For each of 11 crystals that contain hafnium, the table gives mean nearest-neighbour distance, Poisson's ratio, longitudinal speed of sound and transverse speed of sound. Values are results of PET-MAD-S 1.6+D3(BJ) calculations carried out with UPET.

```
crystal                    mean nearest-neighbour distance (Å)  Poisson's ratio  longitudinal speed of sound (km/s)  transverse speed of sound (km/s)
HfSnS4 (Imma)                                             2.55           0.2404                                4.05                               2.4
Zr3HfSn4S16 (P2/m)                                        2.56           0.2456                                4.35                               2.5
LiHfAlPd (F-43m)                                          2.71           0.2808                                4.94                               2.7
HfNF (half-Heusler)                                       2.22           0.3472                                5.70                               2.8
ZrHfSi2S2 (Imma)                                          2.59           0.2249                                6.22                               3.7
SrHfO3 (cubic perovskite)                                 2.22           0.2370                                6.45                               3.8
Zr3HfSi4S4 (I4mm)                                         2.59           0.2224                                6.54                               3.9
HfSi2Ge3N8 (C2)                                           1.77           0.2790                                7.07                               3.9
HfTi2Si3C6 (Cm)                                           1.93           0.3024                                7.80                               4.2
HfSi4GeN8 (F-43m)                                         1.88           0.2666                                8.60                               4.9
HfSi3O8 (P2/m)                                            1.80           0.2329                                9.21                               5.4
```

In general, the mean nearest-neighbour distance is smaller where the longitudinal speed of sound is higher. The relation is a tendency, not a rule. The tendency does not hold for Zr3HfSi4S4 compared with HfNF. With a higher longitudinal speed of sound (6.54 km/s, against 5.70 km/s for HfNF), Zr3HfSi4S4 has a larger mean nearest-neighbour distance, 2.59 Å against 2.22 Å. Calculations of this type do not show that all of these crystals can be made. Some have not been made and exist only on paper.